Crystals that contain aluminium: elastic constant C11 and density

The elastic constant C11 and density of 10 crystals that contain aluminium were computed with PET-MAD-S 1.6+D3(BJ) in UPET. The table collects the results.

```
crystal,structure,C11 (GPa),density (g/cm³)
AlIn4As5,R3m,101.94,5.32
CaAlSbO,P6_3mc,118.29,4.06
AlGa4N5,R3m,387.16,5.63
AlN,wurtzite,385.36,3.30
Al3Ga5Te8,P3m1,75.37,4.93
YSc2Al2N5,R-3m,415.17,4.76
Al2InSb3,I-4m2,86.83,4.81
Sc4AlN5,I4/mmm,452.01,4.33
YAlN2,P4/mmm,378.70,5.01
Al8Se7S,P3m1,101.51,3.39
```

The highest density in the table is that of AlGa4N5, 5.63 g/cm³. The lowest is that of AlN, 3.30 g/cm³. In this set, the density does not follow the elastic constant C11 in any clear way. AlIn4As5 and Al8Se7S are close in elastic constant C11 (101.94 GPa, 101.51 GPa) but not in density (5.32 g/cm³, 3.39 g/cm³).